Calculated values of the band gap, ionisation energy and electron affinity are reported for 16 films that contain selenium. SIESTA was used throughout, with LDA as the method. The atomic positions and cell parameters had been optimized with PBEsol before these calculations were performed.

| crystal | crystal structure | film | band gap (eV) | ionisation energy (eV) | electron affinity (eV) |
|---|---|---|---|---|---|
| HfTiSe4(110) | I4_1/amd | 12.5 Å | 0.7 | 6.06 | 5.3 |
| TlCuSe2(110) | I-42d | 6.2 Å | 0.3 | 5.19 | 4.9 |
| Zr3Se2O4(100) | – | 8 Å, Se at the surface | 1.8 | 6.63 | 4.8 |
| Ga2SeS(100) | Pmn2_1 | 3.7 Å | 1.1 | 5.87 | 4.7 |
| Ag2Se(100) | P2_12_12_1 | 9.0 Å | 1.0 | 5.53 | 4.6 |
| NaLiSb2Se4(010) | Cm | 5.7 Å | 0.5 | 5.10 | 4.6 |
| BaTiAg2Se4(001) | I222 | 12.6 Å | 0.7 | 5.24 | 4.5 |
| GeSe(11-20) | R3m | 15.7 Å | 0.6 | 4.98 | 4.4 |
| Ga2Se3(010) | Cc | 11.7 Å | 1.2 | 5.49 | 4.3 |
| Sb4Te5Se(010) | Cm | 8.5 Å | 0.7 | 4.98 | 4.2 |
| ZnCdSe2(010) | Cm | 10.3 Å | 1.7 | 5.88 | 4.2 |
| MgSe(10-10) | wurtzite | 11.0 Å | 2.6 | 6.47 | 3.8 |
| Zn4TeSe2S(11-20) | P3m1 | 8.0 Å | 2.2 | 5.81 | 3.7 |
| Mg4TeSe3(010) | Cm | 10.7 Å | 2.4 | 6.07 | 3.6 |
| Zn2SeS(11-20) | R3m | 5.8 Å | 2.3 | 5.93 | 3.6 |
| Zn4HgTe2Se3(11-20) | R3m | 4.2 Å | 2.4 | 5.83 | 3.4 |

The smallest electron affinity is obtained for Zn4HgTe2Se3(11-20), with 3.4 eV, and the largest for HfTiSe4(110), with 5.3 eV. Crystals with a larger band gap tend to have a smaller electron affinity.

A deviation is observed for Zr3Se2O4(100) compared with Sb4Te5Se(010). Its band gap is larger (1.8 eV against 0.7 eV), but its electron affinity (4.8 eV) is larger than that of Sb4Te5Se(010) (4.2 eV). When the crystals are grouped, the 4 that contain tellurium show a mean electron affinity of 3.7 eV, while the remainder show 4.5 eV.